**Computed change in volume per atom and distance to the site's neighbours of yttrium-doped crystals**

For 11 yttrium-doped crystals we calculated the change in volume per atom and distance to the site's neighbours with SevenNet-0+D3(BJ) in SevenNet, and the results are gathered in the table below.

```
crystal      crystal structure                     defect  change in volume (%)  mean distance to neighbours (Å)
MgZn2O3                  I-4m2  Y-doped, cell of 30 atoms                  4.36                             2.16
NaScSe2O6                 Pnma  Y-doped, cell of 40 atoms                  2.64                             2.25
Hf3N4                    I-43d  Y-doped, cell of 28 atoms                  1.87                             2.40
Zr3HfO8                   Pmm2  Y-doped, cell of 48 atoms                  0.50                             2.27
MgZnO2                    P3m1  Y-doped, cell of 36 atoms                  3.43                             2.19
Ba2H3NO6                 P-62m  Y-doped, cell of 24 atoms                 −9.64                             2.61
MgVO2                     C2/m  Y-doped, cell of 32 atoms                  4.07                             2.25
SrC2                    I4/mmm  Y-doped, cell of 24 atoms                 −4.20                             2.72
BaSr7Ti8O24              Pm-3m  Y-doped, cell of 40 atoms                 −0.69                             2.68
Sc2TaNbO8                   P2  Y-doped, cell of 24 atoms                  2.48                             2.25
Zr2HfTiO8                P-42m  Y-doped, cell of 24 atoms                  2.91                             2.34
```

Crystals with a larger change in volume per atom mostly have a smaller distance to the site's neighbours, although the trend is not strict. Y-doped Zr2HfTiO8 and Y-doped Sc2TaNbO8 break the pattern: Y-doped Zr2HfTiO8 has the larger change in volume per atom of the two (2.91 % versus 2.48 %), and still its distance to the site's neighbours (2.34 Å) is larger than that of Y-doped Sc2TaNbO8 (2.25 Å). For the 3 crystals that contain magnesium, the distance to the site's neighbours averages 2.20 Å, whereas the other crystals come to 2.44 Å on average. The largest distance to the site's neighbours in the table belongs to Y-doped SrC2 (2.72 Å), and the smallest to Y-doped MgZn2O3 (2.16 Å).